For this exercise, 11 crystals that contain tungsten were calculated with PBEsol in GPAW 26.7.0, and the table gives their formation energies. No calculation is needed for the mean atomic mass, which is determined by the formula alone.

| crystal | structure | formation energy (eV/atom) | mean atomic mass (u) |
|---|---|---|---|
| W2MoO9 | Cmmm | −2.07 | 50.6 |
| WSi2GeO8 | P3 | −1.95 | 36.7 |
| ZrHfWN3 | P3m1 | −1.29 | 82.6 |
| ZnWSe4 | P2/c | −0.20 | 94.2 |
| W3Mo2 | C2/m | −0.01 | 148.7 |
| Nb5W3C8 | I4/mmm | −0.35 | 69.5 |
| PtWTe4 | P-3m1 | −0.06 | 148.2 |
| Ta3WMo2 | Amm2 | −0.09 | 153.1 |
| WC | Cmcm | 0.32 | 97.9 |
| WMo2Si6 | C222 | −0.51 | 60.5 |
| ZrVW | Imma | −0.08 | 108.7 |

In this set, no crystal has a formation energy above that of WC (0.32 eV/atom), and none has one below that of W2MoO9 (−2.07 eV/atom). Crystals with a higher formation energy mostly have a higher mean atomic mass as well. Not every pair follows this. Although WC has a higher formation energy than Ta3WMo2 (0.32 eV/atom against −0.09 eV/atom), its mean atomic mass is lower (97.9 u against 153.1 u).